## Surface energy and work function for films that contain palladium

For 17 films that contain palladium, VASP calculations at the r2SCAN level give the surface energy and work function shown below.

```
crystal        crystal structure    film  surface energy (J/m²)  work function (eV)
PdTe2(111)                  Pa-3  11.4 Å                    0.5                5.14
Pd2As(10-10)               P-62m   5.8 Å                    1.0                4.70
SrPdP(11-20)            P6_3/mmc   4.1 Å                    1.1                3.12
ScInPdPt(110)              F-43m   6.9 Å                    1.2                4.20
NiPdGe2(100)              Pmn2_1   5.3 Å                    1.3                4.46
Y2Pd2Pb(100)              P4/mbm   3.9 Å                    1.3                3.48
PdSn(100)                   Pnma  12.2 Å                    1.3                4.45
ZrPd7As2(100)             I4/mmm   6.1 Å                    1.4                4.47
ThPdSn(110)         half-Heusler  11.9 Å                    1.4                3.51
Pd5PtSi3(010)               Amm2  22.2 Å                    1.5                4.68
Al2Pd(311)          antifluorite   5.3 Å                    1.7                4.48
AlPd(110)                  P2_13  13.7 Å                    1.9                4.62
TaPd8(100)                I4/mmm  12.4 Å                    1.9                4.68
PdPt2(110)                I4/mmm   9.8 Å                    1.9                5.47
MgPd2Pt5(100)             I4/mmm   3.9 Å                    2.0                5.10
Ni4Pd(100)                  C2/m  10.8 Å                    2.0                4.61
HfPdSi(001)                 Pnma  15.1 Å                    2.5                3.81
```

No clear link between surface energy and work function appears here. For the 4 crystals that contain platinum, the mean work function comes to 4.86 eV. The remaining crystals give 4.27 eV.